**Calculated densities of states near the Fermi level for crystals that contain sulfur**

For 11 crystals that contain sulfur, we calculated the densities of states near the Fermi level with revTPSS, using VASP. The results are collected in the table that follows. These calculations start from structures that had already been relaxed, using PBE rather than the method applied here. Only the mean atomic mass does not come from the calculations, since it is determined by the formula.

\begin{tabular}{lrrr}
\hline
crystal & structure & mean atomic mass (u) & DOS within 0.2 eV of the Fermi level (states/eV per atom) \\
\hline
VInSi2S2 & P4mm & 47.68 & 0.448 \\
InTlSeS & P4/mmm & 107.56 & 0.490 \\
Mn2TeS & R3m & 67.38 & 0.362 \\
CaCuSO & Cmcm & 37.92 & 0.580 \\
VAlSi2S2 & P4mm & 33.04 & 0.586 \\
HgPb3Te2S2 & P4/mmm & 142.69 & 0.319 \\
VSi2BiS2 & P4mm & 63.37 & 0.333 \\
Ni3S2 & R32 & 48.04 & 0.420 \\
ZnPb3Te2S2 & P4/mmm & 125.79 & 0.239 \\
InAuTeS & R3m & 117.86 & 0.072 \\
ScVSi2S2 & P4mm & 36.03 & 0.461 \\
\hline
\end{tabular}

As a rule of thumb, the mean atomic mass runs against the density of states near the Fermi level here. A crystal whose density of states near the Fermi level is higher mostly has a mean atomic mass that is lower. Compare InTlSeS and Ni3S2: the density of states near the Fermi level is higher for InTlSeS (0.490 states/eV per atom, against 0.420 states/eV per atom), while the mean atomic mass is higher (107.56 u, against 48.04 u).

Likewise, when HgPb3Te2S2 is compared with InAuTeS, the density of states near the Fermi level is higher for HgPb3Te2S2 (0.319 states/eV per atom, against 0.072 states/eV per atom for InAuTeS), but the mean atomic mass of HgPb3Te2S2 is higher than that of InAuTeS, with 142.69 u against 117.86 u. The density of states near the Fermi level ranges from 0.072 states/eV per atom for InAuTeS up to 0.586 states/eV per atom for VAlSi2S2.